**Calculated maximum gap near the Fermi level and maximum atomic spin moment for point defects in crystals that contain oxygen**

Using SIESTA and vdW-DF-cx, we determined the maximum gap near the Fermi level and maximum atomic spin moment of 12 point defects in crystals that contain oxygen. The table summarizes these results. All calculations used structures previously relaxed with PBEsol.

| crystal | crystal structure | defect | max. gap near the Fermi level (eV) | max. spin moment of an atom (μB) |
|---|---|---|---|---|
| KYSO | Pmm2 | Y-on-K antisite, cell of 32 atoms | 1.165 | 0.0 |
| Mg2HfSiO6 | R3 | Ga-doped, cell of 40 atoms | 4.797 | 0.1 |
| Na2TaNbO6 | R3 | Zr-doped, cell of 40 atoms | 4.152 | 0.1 |
| RbSn2P3O12 | R-3 | Bi-doped, cell of 36 atoms | 2.397 | 0.1 |
| Ba2ZrO4 | I4/mmm | Bi-doped, cell of 35 atoms | 1.820 | 0.2 |
| CsNbWO6 | Imma | O vacancy (next to 2 Nb), cell of 35 atoms | 2.346 | 0.4 |
| ZrHf3O8 | I-42m | Hf vacancy (site 2 of 2), cell of 23 atoms | 3.715 | 0.6 |
| Al2O3 | R-3c | N-doped, cell of 40 atoms | 4.580 | 0.7 |
| MgCO3 | R-3c | N-doped, cell of 30 atoms | 3.342 | 0.8 |
| SiO2 | Pna2_1 | H interstitial, cell of 25 atoms | 3.256 | 0.8 |
| CaSO4 | Pmn2_1 | S vacancy, cell of 23 atoms | 3.267 | 1.7 |
| KMnO2 | Pnma | O vacancy (5-fold site), cell of 31 atoms | 0.315 | 3.4 |

We found no systematic connection between the maximum atomic spin moment and the maximum gap near the Fermi level here.